**Crystals of space group P3m1: calculated c-axis phonon-limited resistivity at 300 K and minimum optical phonon frequency**

We have now completed PBEsol calculations in the unnamed plane-wave code for 9 crystals of space group P3m1, and the table below gives the resulting c-axis phonon-limited resistivity at 300 K and minimum optical phonon frequency for each of them.

| crystal | c-axis phonon-limited resistivity at 300 K (μΩ cm) | min. optical phonon at Γ (cm⁻¹) |
|---|---|---|
| InAgAu2 | 8.15 | 48 |
| VMoC | 9.26 | 231 |
| In3NiPd | 11.19 | 97 |
| WMoSiC | 13.77 | 169 |
| CuPdSnSb | 14.13 | 108 |
| InAgAuSb | 17.26 | 71 |
| Ta2V2CN | 20.18 | 76 |
| ZrHf3Al2C2 | 47.78 | 56 |
| Ti3Al2WC2 | 176.33 | 87 |

No consistent trend links the c-axis phonon-limited resistivity at 300 K to the minimum optical phonon frequency across these crystals. The highest c-axis phonon-limited resistivity at 300 K in the table belongs to Ti3Al2WC2 (176.33 μΩ cm), and the lowest to InAgAu2 (8.15 μΩ cm).